This entry collects effective hole mass, Poisson's ratio and estimated Vickers hardness of 6 elemental crystals. We calculated everything with r2SCAN, using VASP.

```
crystal        hole mass (mₑ)  Poisson's ratio  estimated Vickers hardness (GPa)
C (P6_3/mmc)            0.424           0.0660                                83
C (diamond)             0.321           0.0705                                83
C (Ia-3)                0.452           0.0371                                81
Si (diamond)            0.224           0.2133                                10
Si (P6_3/mmc)           0.264           0.2153                                10
Ge (P4_32_12)           0.273           0.1668                                 8
```

There is a general tendency for a larger effective hole mass to come with a lower Poisson's ratio. Not every pair follows it. For Si (P6_3/mmc) the effective hole mass is 0.264 mₑ and for Si (diamond) it is 0.224 mₑ, but the Poisson's ratio of Si (P6_3/mmc) (0.2153) is higher than that of Si (diamond) (0.2133).